Volume per atom and density of states near the Fermi level for a set of crystals of space group Cmmm

The table lists the volume per atom and density of states near the Fermi level of 12 crystals of space group Cmmm, calculated with r2SCAN in GPAW 26.7.0. Of the quantities in the table, the mean atomic mass alone is fixed by the formula and is not a calculated result.

| crystal | volume per atom (Å³) | mean atomic mass (u) | DOS within 0.2 eV of the Fermi level (states/eV per atom) |
|---|---|---|---|
| Ti4CN3 | 9.68 | 30.7 | 0.36 |
| GaFe5 | 12.26 | 58.2 | 0.52 |
| Al4CuRu | 13.95 | 45.4 | 0.29 |
| ZrHfCo4Ge4 | 14.33 | 79.6 | 0.55 |
| NbAl6Mo | 15.33 | 43.8 | 0.36 |
| ReW | 15.35 | 185.0 | 0.75 |
| TaSi | 15.63 | 104.5 | 0.39 |
| NbAl3 | 16.28 | 43.5 | 0.47 |
| TaGa | 16.46 | 125.3 | 0.35 |
| NbW | 16.79 | 138.4 | 0.67 |
| AlAu | 17.09 | 112.0 | 0.20 |
| Ta3W | 17.52 | 181.7 | 1.02 |

Volume per atom and mean atomic mass are positively correlated in this set: crystals whose volume per atom is larger mostly have a higher mean atomic mass. This does not apply to every pair. NbAl3 has a larger volume per atom than ZrHfCo4Ge4 (16.28 Å³ and 14.33 Å³) and nevertheless a lower mean atomic mass (43.5 u and 79.6 u).

The comparison of AlAu with ReW also departs from the trend. Although the volume per atom of AlAu is larger (17.09 Å³ compared with 15.35 Å³), its mean atomic mass of 112.0 u is lower than the 185.0 u found for ReW. Separating the 3 crystals that contain tungsten from the others gives mean volumes per atom of 16.55 Å³ and 14.56 Å³, respectively.